Here 16 crystals that contain nickel are set side by side by their net spin moment per atom and density. Every value was computed with LDA using VASP.

```
crystal,net moment per atom (μB),density (g/cm³)
MnAl2Ni (P4/mmm),0.47,5.9
CoNi2O3 (Immm),0.10,7.5
CoNi3PdPt3 (P-4m2),0.59,15.4
Co4Ni3Cu (Pmmm),1.00,9.7
AlNi2Ru (Heusler),0.23,8.7
FeNiPt2 (P4/mmm),1.10,16.3
Fe2CoNi2Pd3 (Pmmm),1.22,10.5
FeNi3Ag2O8 (R-3m),0.04,6.8
CoNiC2O6 (R-3),0.50,4.7
MnFe2Ni8Pd (Pmmm),1.14,9.6
CrNiO4 (Cmcm),0.25,4.6
NiWO4 (P2/c),0.33,8.4
Fe4Ni (Fmmm),1.69,9.0
CrNiAs (P-62m),0.42,8.6
Ni3Pd (Pmm2),0.54,10.4
FeNiPtIr (P2/m),0.90,16.4
```

FeNi3Ag2O8 has the smallest net spin moment per atom in the table (0.04 μB), and Fe4Ni the largest (1.69 μB). In most cases, the crystals with the larger net spin moment per atom are also the ones with the higher density. CoNiC2O6 and AlNi2Ru go against the tendency: CoNiC2O6 has the larger net spin moment per atom of the two (0.50 μB against 0.23 μB), while its density is lower (4.7 g/cm³ against 8.7 g/cm³). Likewise, the net spin moment per atom of Fe4Ni is larger than that of CoNi3PdPt3, 1.69 μB against 0.59 μB, and still its density is lower, with 9.0 g/cm³ for Fe4Ni compared with 15.4 g/cm³ for CoNi3PdPt3. Averaged over the 5 crystals that contain oxygen, the net spin moment per atom comes to 0.24 μB. The remaining crystals average 0.85 μB.